### Band gap, mean nearest-neighbour distance and lattice parameter c across crystals of space group C2/m that contain sulfur

Below, 8 crystals of space group C2/m that contain sulfur are compared by their band gap, mean nearest-neighbour distance and lattice parameter c. Every entry is a calculated result, obtained with optB88-vdW in SIESTA 5.4.2.

| crystal | band gap (eV) | mean nearest-neighbour distance (Å) | c (Å) |
|---|---|---|---|
| CrPS4 | 0.51 | 2.1505 | 6.122 |
| FePS3 | 0.16 | 2.1568 | 6.645 |
| MnPS3 | 1.02 | 2.1807 | 6.759 |
| PtSnS4 | 0.59 | 2.4701 | 6.364 |
| CdSbS3 | 0.63 | 2.4893 | 6.977 |
| ZrSeS | 0.57 | 2.6125 | 6.474 |
| NaLi2Bi3S6 | 1.42 | 2.7919 | 6.877 |
| Na2LiBi3S6 | 1.46 | 2.8417 | 7.028 |

- The lattice parameter c ranges from 6.122 Å for CrPS4 to 7.028 Å for Na2LiBi3S6.
- In general, the band gap rises with the lattice parameter c, though not in every case.
- FePS3 and PtSnS4 run against this tendency. FePS3 has the larger lattice parameter c (6.645 Å against 6.364 Å), yet its band gap is smaller (0.16 eV against 0.59 eV).